The minimum optical phonon frequency and maximum zone-centre phonon frequency without LO shift reported here for 6 crystals that contain scandium are calculated values. I obtained them with MACE-MPA-0, as implemented in MACE, and list them in the table.

| crystal | min. optical phonon at Γ (cm⁻¹) | max. phonon at Γ, no LO shift (cm⁻¹) |
|---|---|---|
| La2YScO6 (P-3m1) | -209.6 | 539.5 |
| KSc2TaO6 (P4mm) | -120.4 | 758.7 |
| LuScNb2O8 (I-4m2) | -79.3 | 895.2 |
| ScGa3B4O12 (R32) | 54.0 | 1276.3 |
| ScAlCO (P6_3mc) | 113.8 | 671.6 |
| YSc4N5 (I4/m) | 195.0 | 560.9 |

Knowing the maximum zone-centre phonon frequency without LO shift of a crystal here gives no clear indication of its minimum optical phonon frequency. Of the crystals in the table, YSc4N5 has the highest minimum optical phonon frequency, 195.0 cm⁻¹, and La2YScO6 has the lowest, -209.6 cm⁻¹. Negative values in the table of phonon frequencies stand for imaginary frequencies. Where they appear, the structure is not stable in the form considered here.